Elastic constant C33, shear modulus and elastic constant C11 calculated for crystals of space group P6_3/mmc

For 7 crystals of space group P6_3/mmc we calculated the elastic constant C33, shear modulus and elastic constant C11 with rev-vdW-DF2, using CP2K. The results are collected in the table below.

| crystal | C33 (GPa) | shear modulus (GPa) | C11 (GPa) |
|---|---|---|---|
| InTe | 30.20 | 11.81 | 50.0 |
| InSe | 36.11 | 13.31 | 60.7 |
| InS | 38.64 | 15.93 | 71.1 |
| MoTe2 | 44.25 | 27.97 | 120.7 |
| MoS2 | 53.01 | 39.46 | 221.8 |
| WO2 | 94.17 | 68.83 | 544.0 |
| C | 1233.38 | 521.69 | 1160.3 |

C shows the highest elastic constant C33 (1233.38 GPa) and InTe the lowest (30.20 GPa). The elastic constant C33 follows the elastic constant C11 in rank for every crystal in the table: both properties place the crystals in the same order. The series InS 38.64 GPa, InSe 36.11 GPa, InTe 30.20 GPa differs only in one element, taken successively down a group, and the elastic constant C33 falls monotonically along it.